Each row of the table is one of 8 crystals of space group Imm2 that contain nitrogen, and the columns give the lattice parameter a and formation energy. These numbers were not measured but calculated, with rVV10 in the unnamed plane-wave code.

| crystal | a (Å) | formation energy (eV/atom) |
|---|---|---|
| B2AsN | 2.855 | 0.34 |
| B3SbN4 | 2.645 | -0.08 |
| B2PN | 2.882 | -0.09 |
| InB3N4 | 2.694 | -0.11 |
| AgNO2 | 3.269 | -0.21 |
| ScB3N4 | 2.657 | -0.53 |
| AlGa2B2N5 | 2.930 | -0.73 |
| AlB3N4 | 2.652 | -0.91 |

The formation energy and the lattice parameter a show no clear connection in these results.